Density of states near the Fermi level and work function: results for films that contain platinum

We ran r2SCAN+rVV10 calculations in the unnamed plane-wave code for 8 films that contain platinum. The table shows the resulting density of states near the Fermi level and work function. Geometries were taken from an earlier relaxation with r2SCAN.

| crystal | crystal structure | film | DOS within 0.2 eV of the Fermi level (states/eV per atom) | work function (eV) |
|---|---|---|---|---|
| AgAu2Pt3(100) | C2 | 9.3 Å | 0.74 | 5.53 |
| Al5Ni2PtRu2(110) | P4/mmm | 8.5 Å | 0.44 | 4.88 |
| Al6Ni2CuPt(11-20) | P3m1 | 8.2 Å | 0.36 | 4.86 |
| NiPt3Si4(010) | P2_1/m | 5.3 Å | 0.42 | 4.81 |
| Ni4PdPt2(11-20) | R3m | 6.6 Å | 0.72 | 4.72 |
| Ti2NiPtSi2(100) | Pmn2_1 | 7.4 Å | 0.73 | 4.65 |
| Fe3Pt(311) | Cu3Au type | 5.5 Å | 0.67 | 4.42 |
| Sc2Pt3Si2(010) | Pbam | 13.0 Å | 0.39 | 3.73 |

The work function and the density of states near the Fermi level show no clear relation in this table. Across the table, the density of states near the Fermi level ranges from 0.36 states/eV per atom for Al6Ni2CuPt(11-20) to 0.74 states/eV per atom for AgAu2Pt3(100).